## Grüneisen parameter and minimum direct gap calculated for crystals of three elements

Calculated values of the Grüneisen parameter and minimum direct gap are reported for 19 crystals of three elements. All calculations were performed with VASP at the PBEsol level.

| crystal | Grüneisen parameter at 300 K | minimum direct gap (eV) |
|---|---|---|
| Ga2SbP (I-42d) | 0.67 | 0.794 |
| HgAs2O6 (P-31m) | 1.18 | 1.420 |
| MgGeP2 (I-42d) | 0.37 | 1.292 |
| Al3InSb4 (P-4m2) | 0.52 | 0.922 |
| Cd4Se3S (P-4m2) | 0.44 | 0.568 |
| Cu4I3Cl (P-43m) | 1.32 | 0.897 |
| CaHgO2 (R-3m) | 0.88 | 2.859 |
| NaLuS2 (R-3m) | 1.39 | 3.067 |
| NaLaS2 (R-3m) | 1.39 | 2.865 |
| MgTiS3 (R-3) | 1.37 | 1.088 |
| LiNO3 (R-3c) | 1.80 | 3.390 |
| MgZn3Te4 (P-43m) | 0.71 | 1.322 |
| CsRbI2 (P4/mmm) | 1.66 | 3.460 |
| Mg2PI (R-3m) | 1.83 | 1.419 |
| MgGeS3 (R-3) | 1.27 | 1.046 |
| Cd4Te3Se (Cm) | 0.37 | 0.420 |
| CsRbBr2 (P4/mmm) | 1.67 | 4.107 |
| LuTlTe2 (R-3m) | 1.54 | 1.253 |
| Be2SeS (P-4m2) | 0.83 | 2.539 |

Similar Grüneisen parameters are obtained for LiNO3 and Mg2PI (1.80 against 1.83), whereas their minimum direct gaps are clearly distinct (3.390 eV against 1.419 eV). Crystals with a larger Grüneisen parameter tend to show a larger minimum direct gap as well.

An exception is provided by LuTlTe2 and CaHgO2: LuTlTe2 has the larger Grüneisen parameter (1.54 against 0.88), yet its minimum direct gap is smaller (1.253 eV against 2.859 eV). The 3 crystals that contain selenium show a mean Grüneisen parameter of 0.55, compared with 1.22 for the remaining ones.